**Calculated effective electron mass and band gap of crystals that contain lead**

This table contains 6 crystals that contain lead. Their effective electron mass and band gap were computed with WC in GPAW. The crystal structures had previously been relaxed with PBE. Unlike the other columns, the mean atomic mass is derived directly from the formula rather than calculated.

```
crystal             mean atomic mass (u)  electron mass (mₑ)  band gap (eV)
HfAl2PbO6 (P4/mmm)                 53.56                0.48            2.1
PbTiO3 (R3m)                       60.61                1.34            2.4
CdPbS2 (P3m1)                      95.93                0.41            1.1
Cd2PbSe2S (Imm2)                  103.67                0.37            1.5
PbSe (P6_3/mmc)                   143.09                0.21            1.1
Pb4Te3Se (P3m1)                   161.32                0.27            0.9
```

A higher mean atomic mass is in general accompanied by a smaller band gap. An exception is formed by PbTiO3 and HfAl2PbO6: PbTiO3 has the higher mean atomic mass (60.61 u against 53.56 u), yet its band gap is larger (2.4 eV against 2.1 eV). Among the crystals listed, PbTiO3 has the largest band gap, at 2.4 eV, and Pb4Te3Se the smallest, at 0.9 eV. Measured band gaps are usually larger than those calculated with WC.